Calculations with PET-OMAD-S in UPET were carried out for 17 crystals with the Heusler structure. The resulting lattice parameter a and density are summarized in the table.

| crystal | a (Å) | density (g/cm³) |
|---|---|---|
| Ta2NbIr | 6.4091 | 16.3 |
| Hf2ZnRe | 6.5110 | 14.6 |
| LuInAu2 | 6.8191 | 14.3 |
| TaInRu2 | 6.2959 | 13.3 |
| LuPd2Sb | 6.6528 | 11.5 |
| AlCu2Pt | 5.9150 | 11.2 |
| Ga2RhRu | 5.9698 | 10.7 |
| TiTaCu2 | 6.1155 | 10.3 |
| SrCdHg2 | 7.3618 | 10.0 |
| TiFe2Sn | 5.9598 | 8.7 |
| Sc2GaPt | 6.5691 | 8.3 |
| LiTiRh2 | 5.9277 | 8.3 |
| LiZn2Rh | 5.9322 | 7.7 |
| CaLaCd2 | 7.6690 | 5.9 |
| Li2MgTl | 6.6699 | 5.4 |
| LiSc2Rh | 6.4721 | 4.9 |
| Ca2LiMg | 7.8603 | 1.5 |

The density is highest for Ta2NbIr (16.3 g/cm³) and lowest for Ca2LiMg (1.5 g/cm³). A clear correlation between lattice parameter a and density is not found in the present data.